# Computed bulk modulus, Young's modulus, mean nearest-neighbour distance and density across crystals of four elements

Below are 8 crystals of four elements with their bulk modulus, Young's modulus, mean nearest-neighbour distance and density. All values were calculated in UPET at the PET-OMAD-S level.

| crystal | structure | bulk modulus (GPa) | Young's modulus (GPa) | mean nearest-neighbour distance (Å) | density (g/cm³) |
|---|---|---|---|---|---|
| AlIn5Sb4As2 | Pm | 45.93 | 57.0 | 2.67 | 5.452 |
| AlGaSeS2 | Cm | 67.59 | 81.6 | 2.34 | 4.031 |
| MgPb4Se2S3 | Cm | 48.48 | 66.8 | 2.79 | 7.300 |
| NbW2Mo2Si10 | Fmmm | 198.49 | 366.1 | 2.61 | 7.638 |
| TaNb3Si2C6 | P3m1 | 201.92 | 186.1 | 1.99 | 6.368 |
| Rb2InAgBr6 | Fm-3m | 27.32 | 27.8 | 2.92 | 4.531 |
| TiAl8CuRh2 | Cmmm | 106.61 | 136.0 | 2.56 | 4.294 |
| IrRuMo2Si8 | Cmmm | 164.09 | 145.7 | 2.47 | 6.564 |

Where the bulk modulus is higher, the Young's modulus tends to be higher as well. TaNb3Si2C6 goes against this: its bulk modulus is higher than that of NbW2Mo2Si10 (201.92 GPa against 198.49 GPa), yet its Young's modulus of 186.1 GPa is lower than the 366.1 GPa of NbW2Mo2Si10. The 3 crystals that contain silicon have a mean Young's modulus of 232.6 GPa, the others one of 73.8 GPa.